**Crystals of space group Pm compared by band gap and effective electron mass**

Below are calculated values of band gap and effective electron mass for 7 crystals of space group Pm. The calculations used PBE in GPAW. Structures were relaxed beforehand with PBEsol. The mean atomic mass needs no calculation. The formula fixes it.

```
crystal       mean atomic mass (u)  band gap (eV)  electron mass (mₑ)
ZrSi5N8                       24.6           2.67                 1.1
HfSi5N8                       30.8           2.98                 0.9
ZrZnAl2N4                     33.3           2.47                 0.4
MgSc2Ga2CdO8                  35.3           2.48                 0.4
AlGaAsP                       50.7           1.24                 0.3
Ta3VO10                       53.8           0.71                 0.7
Cd4TeSeS2                     90.0           0.32                 0.1
```

Crystals with a higher mean atomic mass mostly have a smaller effective electron mass. The tendency has exceptions. Ta3VO10 and ZrZnAl2N4 do not fit the tendency. The mean atomic mass is 53.8 u for Ta3VO10 and 33.3 u for ZrZnAl2N4. The effective electron mass is 0.7 mₑ for Ta3VO10 and 0.4 mₑ for ZrZnAl2N4, so the effective electron mass of Ta3VO10 is larger.

Band gaps calculated with PBE are usually smaller than measured ones.